**Computed degree of spin polarisation near the Fermi level and density of states near the Fermi level for a set of crystals of three elements**

For 8 crystals of three elements, the table reports degree of spin polarisation near the Fermi level and density of states near the Fermi level as obtained from calculations with LAK. These calculations were carried out in VASP. The atomic positions and cell shapes had been optimised with LDA in advance. The mean atomic mass is not a calculated result. It follows directly from the chemical formula.

```
crystal           degree of spin polarisation (%)  mean atomic mass (u)  DOS within 0.2 eV of the Fermi level (states/eV per atom)
Mn2FePt3 (Cmmm)                              33.5                125.16                                                       0.49
TaCrC2 (R-3m)                                30.3                 64.24                                                       0.33
FeCoNi2 (C2/m)                               66.1                 58.04                                                       0.71
MnCoNi2 (C2/m)                               55.9                 57.81                                                       0.64
Fe2CoNi (P4/mmm)                             70.8                 57.33                                                       0.88
Mn2FeNi3 (Cmmm)                              48.3                 56.97                                                       0.64
Al2Co2Ni (P3m1)                              40.7                 46.10                                                       0.68
MnCr3Si4 (R3)                                23.5                 40.41                                                       0.51
```

- The degree of spin polarisation near the Fermi level ranges from 23.5 % for MnCr3Si4 to 70.8 % for Fe2CoNi.
- Where the density of states near the Fermi level is higher, the degree of spin polarisation near the Fermi level is usually higher as well.
- The trend does not hold for Al2Co2Ni relative to MnCoNi2. The density of states near the Fermi level is higher for Al2Co2Ni (0.68 states/eV per atom) than for MnCoNi2 (0.64 states/eV per atom). The degree of spin polarisation near the Fermi level of Al2Co2Ni (40.7 %) is nonetheless lower than that of MnCoNi2 (55.9 %).
- The mean degree of spin polarisation near the Fermi level is 56.4 % over the 5 crystals that contain nickel. Over all other crystals it is 29.1 %.